Point defects in crystals that contain niobium and their maximum shift of a host atom and outward shift of the neighbours

For 10 point defects in crystals that contain niobium, this entry gives maximum shift of a host atom and outward shift of the neighbours as obtained from PET-OMat-S calculations in UPET 0.3.1.

| crystal | crystal structure | defect | max. shift of a host atom (Å) | mean outward shift of neighbours (Å) |
|---|---|---|---|---|
| TiNb | Cmmm | Ti-on-Nb antisite, cell of 32 atoms | 0.04 | 0.03 |
| TaNbCN | Pmm2 | N vacancy, cell of 31 atoms | 0.04 | 0.03 |
| NbMoN2 | P-6m2 | N vacancy, cell of 35 atoms | 0.06 | 0.00 |
| Ba3MgTaNbO9 | P3m1 | Ba vacancy (site 2 of 3), cell of 29 atoms | 0.08 | 0.03 |
| Ta2NbN3 | P-6 | Ta vacancy (6-fold site), cell of 35 atoms | 0.11 | 0.08 |
| NbWSeS3 | – | Nb vacancy, sheet, cell of 35 atoms | 0.11 | 0.06 |
| NbNiSi | half-Heusler | Ni-on-Nb antisite, cell of 24 atoms | 0.13 | 0.06 |
| Ti2NbAl12Mo | Pmmm | Al vacancy (site 3 of 6), cell of 31 atoms | 0.13 | -0.05 |
| NbCo2 | cubic Laves | Co-on-Nb antisite, cell of 24 atoms | 0.21 | -0.05 |
| NbSiC2 | P3m1 | Si vacancy (site 2 of 2), cell of 31 atoms | 0.32 | 0.29 |

Sorting the table by maximum shift of a host atom does not bring the outward shifts of the neighbours into any clear order.